# Crystals of space group I4/mcm: formation energy and volume per atom

For this exercise I calculated the formation energy and volume per atom of 9 crystals of space group I4/mcm with PBE, running VASP, and collected the results in the table below. Only the mean atomic mass is not a calculated result here. The formula determines it.

| crystal | formation energy (eV/atom) | volume per atom (Å³) | mean atomic mass (u) |
|---|---|---|---|
| CoNi4SiB2 | -0.336 | 9.47 | 42.93 |
| Mn5B2As | -0.311 | 10.38 | 46.40 |
| Ni3GeB | -0.132 | 11.16 | 51.90 |
| Al2Cu | -0.163 | 14.93 | 39.17 |
| IrRu2 | 0.397 | 15.21 | 131.45 |
| NdNi9Sn4 | -0.270 | 15.30 | 81.95 |
| NdNi4Sn2 | -0.407 | 16.77 | 88.06 |
| Tm5Ni2Sb | -0.558 | 23.31 | 135.47 |
| ZnPb2 | 0.058 | 26.65 | 159.93 |

Of all entries, IrRu2 has the highest formation energy, at 0.397 eV/atom, and Tm5Ni2Sb the lowest, at -0.558 eV/atom. I find no clear connection between formation energy and mean atomic mass among these crystals. Averaged over the 5 crystals that contain nickel, the formation energy is -0.341 eV/atom, against -0.005 eV/atom for the rest. Because PBE usually overestimates volumes slightly, the densities it gives are usually slightly too low.